Minimum direct gaps of crystals that contain silver

The following table contains calculated values of minimum direct gaps for 10 crystals that contain silver. The calculations were carried out in GPAW with PBE. A different method, r2SCAN, had been used to relax the crystal structures before these calculations were made. The column of mean atomic mass was not produced by the calculations. It is simply worked out from the formula.

| crystal | structure | mean atomic mass (u) | minimum direct gap (eV) |
|---|---|---|---|
| AlAgO2 | Pna2_1 | 41.71 | 1.047 |
| AlAgS2 | I-42d | 49.74 | 1.973 |
| AgSbO3 | R-3 | 55.53 | 0.209 |
| TaAgO3 | R-3c | 67.36 | 1.816 |
| Cs2InAgCl6 | Fm-3m | 70.12 | 1.026 |
| Cs2AgSbCl6 | Fm-3m | 70.81 | 2.339 |
| InAgS2 | I-42d | 71.70 | 0.401 |
| Ag4WO4 | I4/mmm | 75.48 | 0.957 |
| YAg3Br6 | Fm-3m | 89.19 | 0.826 |
| Cs3AgS | P6_3/mmc | 107.73 | 1.734 |

No clear relation between mean atomic mass and minimum direct gap can be seen in this table. For Cs2AgSbCl6, the minimum direct gap is largest in the table, at 2.339 eV. For AgSbO3, it is smallest, at 0.209 eV.